## Band gaps for a set of crystals of space group P4/mmm that contain barium

For 7 crystals of space group P4/mmm that contain barium, the band gaps were calculated with PBEsol using the unnamed plane-wave code. The results are collected in the following table. The column for mean atomic mass requires no calculation of the kind described above. It is determined by the formula.

\begin{tabular}{lrr}
\hline
crystal & mean atomic mass (u) & band gap (eV) \\
\hline
Ba & 137 & 0.0 \\
Ba2CuHgO4 & 75 & 0.0 \\
BaScO2F & 47 & 3.1 \\
BaSrTi2O6 & 42 & 1.8 \\
Ba3ZnN2O & 74 & 0.3 \\
BaSr3Ti4O12 & 39 & 1.8 \\
Ba2TiO4 & 55 & 2.0 \\
\hline
\end{tabular}

The 3 crystals that contain titanium have a mean band gap of 1.9 eV, the remaining ones a mean of 0.8 eV. There is a general tendency for the band gap to be smaller in crystals whose mean atomic mass is higher. The tendency does not hold for BaScO2F and BaSr3Ti4O12. Although the mean atomic mass of BaScO2F is higher (47 u, compared with 39 u), its band gap of 3.1 eV is larger than the 1.8 eV of BaSr3Ti4O12.